Computed mean nearest-neighbour distance, formation energy and density across crystals that contain cadmium

Calculations with PET-OMat-S in UPET 0.3.1 give the mean nearest-neighbour distance, formation energy and density shown here. The set holds 8 crystals that contain cadmium. The calculations do not give the mean atomic mass. It follows directly from the formula.

| crystal | structure | mean nearest-neighbour distance (Å) | formation energy (eV/atom) | mean atomic mass (u) | density (g/cm³) |
|---|---|---|---|---|---|
| Be5CdTe6 | P31m | 2.48 | −0.366 | 77 | 5.2 |
| Mg2Cd3S5 | R3m | 2.51 | −0.952 | 55 | 3.6 |
| CdHgSeS | Ima2 | 2.62 | −0.389 | 106 | 6.2 |
| MgCd2Se3 | Cc | 2.63 | −0.833 | 81 | 4.7 |
| MgCd4Se5 | I-4m2 | 2.66 | −0.749 | 87 | 4.9 |
| Li2CdAg | F-43m | 2.86 | −0.249 | 59 | 5.4 |
| Ca2MgCdPd | Imm2 | 2.94 | −0.453 | 65 | 4.1 |
| SrCd2Sb2 | P-3m1 | 3.03 | −0.502 | 111 | 5.9 |

At the top of the range is CdHgSeS, with the highest density: 6.2 g/cm³. At the bottom is Mg2Cd3S5, with 3.6 g/cm³. As a rule, a higher density goes with a higher mean atomic mass. Some crystals may not follow it. Li2CdAg goes against this. Its density is higher than that of MgCd2Se3, 5.4 g/cm³ against 4.7 g/cm³. Yet its mean atomic mass is lower: 59 u against 81 u. Of the two, MgCd2Se3 has the heavier atoms. Still, it is the less dense one. Its atoms take up more room: 28.86 Å³ per atom against 17.92 Å³ for Li2CdAg. Density is mean atomic mass over volume per atom, so this explains it. Of the crystals listed, 4 contain magnesium. On average their density is 4.3 g/cm³, against 5.7 g/cm³ for the rest.